### Crystals of space group P4mm: minimum optical phonon frequency, elastic constant C11 and Young's modulus

For 12 crystals of space group P4mm, minimum optical phonon frequency, elastic constant C11 and Young's modulus were calculated with EAM using LAMMPS. The results are listed below.

| crystal | min. optical phonon at Γ (cm⁻¹) | C11 (GPa) | Young's modulus (GPa) |
|---|---|---|---|
| TiTaW2 | 117 | 321.9 | 255.44 |
| CoNi2Cu | 145 | 290.0 | 195.00 |
| Fe2Pd3Pt3 | 89 | 291.1 | 191.77 |
| Co3Ni3Cu2 | 146 | 220.2 | 189.50 |
| Fe2Co2NiPt | 108 | 237.0 | 183.56 |
| Ni3PdPt4 | 88 | 291.0 | 172.19 |
| Co2Ni2PdPt3 | 51 | 305.8 | 166.33 |
| Fe2Co3Ni2Pt7 | 30 | 325.1 | 166.31 |
| Co3NiCu5Pt | 49 | 255.9 | 158.09 |
| Fe2Ag3Pd3 | 90 | 184.5 | 132.02 |
| Co3Au5 | 41 | 235.3 | 107.96 |
| Ti2TaAl11Ni2 | 56 | 108.8 | 75.03 |

In most pairs of crystals, the one with the higher minimum optical phonon frequency also has the higher Young's modulus. The tendency does not hold for Ti2TaAl11Ni2 and Fe2Co3Ni2Pt7. With minimum optical phonon frequency values of 56 cm⁻¹ and 30 cm⁻¹, the Young's modulus of Ti2TaAl11Ni2 is lower: 75.03 GPa against 166.31 GPa. At the top of the Young's modulus range is TiTaW2 with 255.44 GPa. At the bottom is Ti2TaAl11Ni2 with 75.03 GPa.

The calculations do not establish that all listed crystals can be made. Some exist only on paper.